# Calculated electron affinity and band gap of films with (010) faces

My calculations with MS2 in GPAW gave the electron affinity and band gap of the 8 films with (010) faces shown in the table. The atomic positions and cell shapes come from a relaxation that I had done before with PBEsol.

```
crystal,crystal structure,film,electron affinity (eV),band gap (eV)
Ge3SnTe4(010),Cm,6.3 Å,4.37,0.3
Ga3InP4(010),Cm,9.8 Å,4.33,1.2
ZnGeN2(010),Pna2_1,9.6 Å,4.31,1.8
CsRbSiI5Br(010),Imm2,4.0 Å,4.22,1.5
GaAlAs2(010),Cm,8.0 Å,4.15,1.3
AlGaAsP(010),Pmc2_1,20.4 Å,4.09,1.3
GaIn3As2P2(010),Cm,4.2 Å,3.63,1.8
RbBSe3(010),P2_1/c,18.4 Å,1.86,2.1
```

At the top of the range for electron affinity is Ge3SnTe4(010) with 4.37 eV, and at the bottom is RbBSe3(010) with 1.86 eV. Crystals with a larger electron affinity mostly have a smaller band gap, though this is a tendency and not a strict rule. For ZnGeN2(010) and AlGaAsP(010), the relation is reversed. The electron affinity of ZnGeN2(010) is larger (4.31 eV against 4.09 eV), but its band gap is larger (1.8 eV against 1.3 eV).